## Calculated outward shift of the neighbours and maximum gap near the Fermi level of point defects in crystals that contain tellurium

Calculations with PBEsol, performed in GPAW 26.7.0, provide the outward shift of the neighbours and maximum gap near the Fermi level of the 11 point defects in crystals that contain tellurium shown below.

```
crystal     crystal structure                                                                  defect  mean outward shift of neighbours (Å)  max. gap near the Fermi level (eV)
Zn2HgTe2Se               P3m1                    Te vacancy (next to 3 Hg and 1 Zn), cell of 23 atoms                                 -0.39                                0.24
GeTe                      R3m  Ge vacancy, −1.5% biaxial strain in the (0001) plane, cell of 31 atoms                                 -0.01                                0.29
Ge2SnTe2Se               P3m1                                            Sn vacancy, cell of 23 atoms                                  0.07                                0.31
Ga7Te10                   R32                              Te vacancy (site 1 of 5), cell of 33 atoms                                 -0.50                                0.34
BiSbTe2Se                   –      Sb-on-Se antisite (next to 2 Bi and 4 Sb), sheet, cell of 20 atoms                                  0.04                                0.40
ScBiTe2Se                   –                                     Bi vacancy, sheet, cell of 19 atoms                                  0.01                                0.60
SrBi2Te4                    –                       Te vacancy (3-fold site), sheet, cell of 27 atoms                                 -0.10                                0.62
Ga2TeSe                     –             Ga vacancy (next to 1 Ga and 3 Se), sheet, cell of 35 atoms                                 -0.64                                0.65
YInTeSe                   R3m                                            Te vacancy, cell of 27 atoms                                 -0.49                                0.72
MnZnTe2                 P-4m2                                     Mn-on-Zn antisite, cell of 32 atoms                                  0.03                                0.89
ZnTe                   P6_3mc                              Te vacancy (site 2 of 2), cell of 31 atoms                                 -0.09                                1.11
```

At 1.11 eV, the Te vacancy in ZnTe has the largest maximum gap near the Fermi level in the table, and the Te vacancy in Zn2HgTe2Se, at 0.24 eV, has the smallest. For the crystals listed, the outward shift of the neighbours varies without any clear dependence on the maximum gap near the Fermi level.